Here are the calculated minimum direct gap, electron affinity and ionisation energy for 8 sheets that contain chlorine, obtained with HSE06@PBE in GPAW. The structures used here were relaxed beforehand with r2SCAN+D3(BJ).

\begin{tabular}{lrrrr}
\hline
crystal & form & minimum direct gap (eV) & electron affinity (eV) & ionisation energy (eV) \\
\hline
Cd3Br4Cl2 & single layer & 4.7 & 3.6 & 8.16 \\
Cd2I3Cl & 2 layers & 3.0 & 3.9 & 6.89 \\
AlClO & single layer & 7.7 & 1.4 & 8.87 \\
CdCl2 & parallel, Cl over Cd & 5.1 & 3.8 & 8.91 \\
Zn3CdCl8 & single layer & 5.8 & 3.0 & 8.75 \\
MgCd2Cl6 & 2 layers & 5.4 & 3.5 & 8.88 \\
ZnGeCl6 & 2 layers & 4.0 & 4.7 & 8.69 \\
AlCl3 & 4 layers & 6.8 & 2.0 & 8.75 \\
\hline
\end{tabular}

The electron affinity and the minimum direct gap mostly run opposite: where the electron affinity is larger, the minimum direct gap tends to be smaller. Not every pair follows the tendency. CdCl2 has a larger electron affinity than Cd3Br4Cl2 (3.8 eV against 3.6 eV), yet its minimum direct gap of 5.1 eV is larger than the 4.7 eV of Cd3Br4Cl2. The electron affinity ranges from 1.4 eV for AlClO to 4.7 eV for ZnGeCl6.